# A computational survey of Debye temperature, Poisson's ratio and elastic constant C33 in crystals of space group P4/mmm

The Debye temperature, Poisson's ratio and elastic constant C33 of 10 crystals of space group P4/mmm were determined by MACE-MPA-0 calculations in MACE and are presented below.

```
crystal,elastic Debye temperature (K),Poisson's ratio,C33 (GPa)
FePt2Mo,382.4,0.2921,412
CoPtSn4,216.2,0.3447,151
MnZn4Ni3,374.6,0.3135,151
NiCu,396.3,0.3164,200
Ti2TaAlW4,243.5,0.3882,214
TiCo2Ni,554.7,0.2732,301
Co2Ni9Pt,468.4,0.2997,311
KLaTiRuO6,518.5,0.3134,293
AlTlNi2,277.2,0.3554,167
Lu2PN,393.4,0.2284,279
```

- The comparison of MnZn4Ni3 with KLaTiRuO6 is instructive: the Poisson's ratio is practically equal (0.3135 versus 0.3134), while the elastic constant C33 differs clearly (151 GPa versus 293 GPa).
- With some exceptions, the crystals with a higher Poisson's ratio show a lower elastic constant C33.
- A counterexample is given by Ti2TaAlW4 and MnZn4Ni3. With a Poisson's ratio of 0.3882, Ti2TaAlW4 exceeds MnZn4Ni3 (0.3135) in this respect, but its elastic constant C33, 214 GPa, is higher than the 151 GPa found for MnZn4Ni3.